# Numerical results for crystals of space group Cmm2 that contain oxygen: volume per atom, Young's modulus and bulk modulus

The following table holds the volume per atom, Young's modulus and bulk modulus of 6 crystals of space group Cmm2 that contain oxygen. The values come from calculations in MACE with MACE-MPA-0+D3(BJ).

```
crystal    volume per atom (Å³)  Young's modulus (GPa)  bulk modulus (GPa)
Si2GeSnO8                  9.36                    372                 244
SiGe2SnO8                  9.79                    333                 225
SiGeSn2O8                 10.44                    301                 213
HfGe2SnO8                 10.94                    262                 195
ZrHfGe2O8                 11.11                    247                 193
ZrHfSn2O8                 12.63                    221                 189
```

- The volume per atom is largest for ZrHfSn2O8, at 12.63 Å³, and smallest for Si2GeSnO8, at 9.36 Å³.
- Sorting by Young's modulus instead of by volume per atom reverses the sequence of crystals completely.
- The mean volume per atom is 9.86 Å³ among the 3 crystals that contain silicon and 11.56 Å³ among the others.